### Defect formation energy and density of states near the Fermi level for a set of point defects in crystals that contain lanthanum

Here you will find 11 point defects in crystals that contain lanthanum with their defect formation energy and density of states near the Fermi level, each value calculated using PBEsol as implemented in Quantum ESPRESSO.

```json
[
  {"crystal": "LaYCuO4", "crystal structure": "I4mm", "defect": "La vacancy, cell of 34 atoms", "defect formation energy (eV)": 12.74, "DOS within 0.4 eV of the Fermi level (states/eV per atom)": 0.486},
  {"crystal": "LaCu2Ge2", "crystal structure": "I4/mmm", "defect": "La vacancy, cell of 24 atoms", "defect formation energy (eV)": 4.70, "DOS within 0.4 eV of the Fermi level (states/eV per atom)": 0.345},
  {"crystal": "LaFe4P12", "crystal structure": "Im-3", "defect": "Fe vacancy, cell of 33 atoms", "defect formation energy (eV)": 4.14, "DOS within 0.4 eV of the Fermi level (states/eV per atom)": 0.221},
  {"crystal": "La2H5", "crystal structure": "I4_1/amd", "defect": "La vacancy, cell of 27 atoms", "defect formation energy (eV)": 3.49, "DOS within 0.4 eV of the Fermi level (states/eV per atom)": 0.100},
  {"crystal": "LaMnSi", "crystal structure": "P4/nmm", "defect": "La-on-Mn antisite, cell of 24 atoms", "defect formation energy (eV)": 2.71, "DOS within 0.4 eV of the Fermi level (states/eV per atom)": 0.957},
  {"crystal": "La2ZnPtGe2", "crystal structure": "P-6m2", "defect": "Ge vacancy (next to 3 Pt), cell of 23 atoms", "defect formation energy (eV)": 2.58, "DOS within 0.4 eV of the Fermi level (states/eV per atom)": 0.685},
  {"crystal": "LaHg2", "crystal structure": "P6/mmm", "defect": "B interstitial, cell of 37 atoms", "defect formation energy (eV)": 2.20, "DOS within 0.4 eV of the Fermi level (states/eV per atom)": 0.662},
  {"crystal": "LaAl3Pd2", "crystal structure": "P6/mmm", "defect": "Al vacancy, cell of 35 atoms", "defect formation energy (eV)": 2.14, "DOS within 0.4 eV of the Fermi level (states/eV per atom)": 0.508},
  {"crystal": "LaZnPd2", "crystal structure": "P6_3/mmc", "defect": "Zn vacancy, cell of 31 atoms", "defect formation energy (eV)": 1.91, "DOS within 0.4 eV of the Fermi level (states/eV per atom)": 0.468},
  {"crystal": "LaTlHg2", "crystal structure": "Heusler", "defect": "La-on-Hg antisite, cell of 32 atoms", "defect formation energy (eV)": 0.92, "DOS within 0.4 eV of the Fermi level (states/eV per atom)": 0.523},
  {"crystal": "LaIrSi3", "crystal structure": "I4mm", "defect": "O interstitial, cell of 26 atoms", "defect formation energy (eV)": -2.80, "DOS within 0.4 eV of the Fermi level (states/eV per atom)": 0.302}
]
```

The highest density of states near the Fermi level in the table belongs to the La-on-Mn antisite in LaMnSi, at 0.957 states/eV per atom. At the other end, the La vacancy in La2H5 has the lowest density of states near the Fermi level, at 0.100 states/eV per atom. In this table the density of states near the Fermi level and the defect formation energy show no clear relation to each other. These are neutral defects. Any atom added or removed is taken from or given to the pure element.